Computed band gaps: crystals of four elements

The table lists band gaps for 10 crystals of four elements, calculated with HSEsol in VASP 6.6.1. Before these calculations, each structure was relaxed with PBEsol. Mean atomic mass is fixed by the formula, so it is not a result of these calculations.

```
crystal,structure,mean atomic mass (u),band gap (eV)
ZrHf2TiO8,Cmmm,52,4.22
Ti4NbCrN6,P-3m1,35,0.00
Ba3Ti2PbO9,Cmmm,57,2.73
SrEuAsI,R3m,110,0.96
In3AsPN,P3m1,77,0.00
Y2Ti2S2O5,I4/mmm,38,1.75
Cs4NiPdSb4,C2/m,118,1.18
Ti2Nb3CrN6,P3m1,43,0.00
CaTi2PbO6,Cmcm,44,2.21
Lu2YScO6,R3,58,5.83
```

Between the band gap and the mean atomic mass of these crystals no clear connection appears. Split by whether they contain oxygen, the crystals give mean band gap values of 3.35 eV (5 crystals) and 0.43 eV (the rest).